# Calculated band gap, lattice parameter a and Debye temperature of crystals with the rock-salt structure

Listed here are 11 crystals with the rock-salt structure together with their band gap, lattice parameter a and Debye temperature, which were computed with PBE using ABINIT.

| crystal | band gap (eV) | a (Å) | elastic Debye temperature (K) |
|---|---|---|---|
| CdSe | 0.000 | 5.7379 | 233.7 |
| InN | 0.000 | 4.7076 | 476.6 |
| SnSe | 0.000 | 6.0616 | 243.0 |
| GeSe | 0.000 | 5.6620 | 326.2 |
| MgTe | 0.396 | 5.9776 | 276.8 |
| MgSe | 1.747 | 5.5096 | 377.8 |
| BaSe | 1.957 | 6.6765 | 208.6 |
| TlCl | 2.563 | 6.5289 | 113.5 |
| MgS | 2.748 | 5.2319 | 561.0 |
| NaCl | 4.962 | 5.7097 | 302.9 |
| LiCl | 6.212 | 5.1566 | 403.6 |

There is a general tendency for the lattice parameter a to be smaller in crystals whose Debye temperature is higher. This is not without exceptions. SnSe, whose Debye temperature of 243.0 K is higher than that of CdSe (233.7 K), has a lattice parameter a of 6.0616 Å, which is larger than the 5.7379 Å of CdSe.

The Debye temperature ranges from 113.5 K for TlCl up to 561.0 K for MgS. For the 3 crystals that contain magnesium, the mean Debye temperature comes to 405.2 K, and for the others to 288.5 K. The band gaps obtained with PBE are, as a rule, smaller than those found by measurement.